The table below lists the distance to the site's neighbours, change in volume per atom and density of states near the Fermi level of 12 point defects in crystals that contain germanium, which I calculated with PBE in CP2K.

```
crystal     crystal structure                                            defect  mean distance to neighbours (Å)  change in volume (%)  DOS within 0.4 eV of the Fermi level (states/eV per atom)
SiGe2Sn                  P3m1  12.5% As, +2% biaxial strain in the (0001) plane                           2.6512                   0.6                                                       0.23
ZnGeSb2                 P-4m2                        Hg-doped, cell of 32 atoms                           3.0887                   0.8                                                       0.43
Si2GeSn                  P3m1                                          12.5% Bi                           2.7203                   0.8                                                       0.15
Si3Ge2C                  Imm2                                             10% P                           2.3445                  -1.0                                                       0.10
Si5Ge6Pb                 P3m1                                            20% Ga                           2.5063                   1.2                                                       0.16
WSiGe                  P4/mmm                                          12.5% Zn                           2.6926                   0.6                                                       0.27
Pt2SiGe                P2_1/m                                          12.5% Zn                           2.7761                   1.4                                                       0.32
Ru5Si4Ge                 R-3m                                            25% Al                           2.5789                   0.6                                                       0.22
Ge3C                    P-4m2                                          4.17% Ga                           2.1466                  -0.1                                                       0.11
Ti2V2Si7Ge                 C2                                          14.3% Cu                           2.6318                   1.0                                                       0.53
GeSn7                   P-43m                         P-doped, cell of 32 atoms                           2.7289                   0.0                                                       0.13
MoGe2                    Pnma                                           12.5% W                           2.6999                   0.0                                                       0.15
```

The density of states near the Fermi level ranges from 0.10 states/eV per atom for Si3Ge2C with 10% P to 0.53 states/eV per atom for Ti2V2Si7Ge with 14.3% Cu. There is a general tendency for the density of states near the Fermi level to be higher when the change in volume per atom is larger. This does not hold for Si5Ge6Pb with 20% Ga and WSiGe with 12.5% Zn. Although the change in volume per atom of Si5Ge6Pb with 20% Ga is larger (1.2 % compared with 0.6 %), its density of states near the Fermi level of 0.16 states/eV per atom is lower than the 0.27 states/eV per atom of WSiGe with 12.5% Zn.